We have now calculated the mean nearest-neighbour distance and net spin moment per atom for 18 crystals that contain iron, using PBEsol in VASP 6.6.1, and the results are collected in the table.

| crystal | mean nearest-neighbour distance (Å) | net moment per atom (μB) |
|---|---|---|
| RbZrFeAs2 (I-4m2) | 2.79 | 0.600 |
| FeIr2Sn3 (Cmmm) | 2.67 | 0.288 |
| FeCo2Pt (P2/m) | 2.56 | 1.595 |
| FeSb (Cmcm) | 2.54 | 0.000 |
| FeNiRu2 (C2/m) | 2.54 | 0.518 |
| Zn2CrFe (P4/mmm) | 2.54 | 1.264 |
| Fe3W (Cu3Au type) | 2.52 | 0.450 |
| Fe3Co3Ni3PdPt2 (Pm) | 2.48 | 1.321 |
| FeNi (P4/nmm) | 2.44 | 1.464 |
| MnFe2Ge (Heusler) | 2.43 | 0.753 |
| AlFe6Si (R-3m) | 2.39 | 1.310 |
| FeGe (P2_13) | 2.34 | 0.508 |
| MnFeCo6Si8 (R3) | 2.28 | 0.119 |
| Fe4P (Pm-3m) | 2.21 | 1.851 |
| NaHf2FeO6 (I-42m) | 2.11 | 0.500 |
| Sc2Fe17C3 (R-3m) | 2.02 | 1.306 |
| AlFe3C (Pm-3m) | 2.01 | 0.578 |
| ZnCdFe4O8 (F-43m) | 2.00 | 1.161 |

Of the crystals in the table, RbZrFeAs2 has the largest mean nearest-neighbour distance, at 2.79 Å, and ZnCdFe4O8 the smallest, at 2.00 Å. Knowing the mean nearest-neighbour distance of a crystal in this table tells us little about its net spin moment per atom.